**Maximum shift of a host atom and defect formation energy for point defects in crystals that contain gold**

This table holds maximum shift of a host atom and defect formation energy of 10 point defects in crystals that contain gold. None of it is measured. I calculated everything with MACE-MPA-0 in MACE 0.3.16.

```
crystal,crystal structure,defect,max. shift of a host atom (Å),defect formation energy (eV)
InAuO2,R-3m,"In-on-Au antisite, cell of 28 atoms",0.13,-1.184
CaAu5,F-43m,"Au vacancy (16-fold site), cell of 23 atoms",0.00,-0.159
Au2Bi,cubic Laves,"Bi vacancy, cell of 23 atoms",0.16,0.445
Sr2Au2AsP,P-6m2,"Au vacancy (next to 3 As), cell of 23 atoms",0.13,0.606
MnAu2,I4/mmm,"Au vacancy, cell of 26 atoms",0.14,0.840
AuPt,P4/mmm,"Au vacancy, cell of 31 atoms",0.11,1.165
Li3Au,Fm-3m,"Au vacancy, cell of 31 atoms",0.21,1.899
AuSn,NiAs type,"B interstitial, cell of 33 atoms",1.08,2.386
ZnAu,CsCl type,"B interstitial, cell of 33 atoms",0.50,2.703
SrAu2O4,I4_1/a,"Au interstitial, cell of 29 atoms",0.78,3.394
```

The defect formation energy is highest for the Au interstitial in SrAu2O4, with 3.394 eV, and lowest for the In-on-Au antisite in InAuO2, with -1.184 eV. A larger maximum shift of a host atom tends to go with a higher defect formation energy, though not in every case. The Bi vacancy in Au2Bi and the Au vacancy in AuPt go against this. The Bi vacancy in Au2Bi has the larger maximum shift of a host atom (0.16 Å against 0.11 Å), yet its defect formation energy is lower: 0.445 eV against 1.165 eV.

Defect energies are for neutral defects, with atoms exchanged with the pure elements.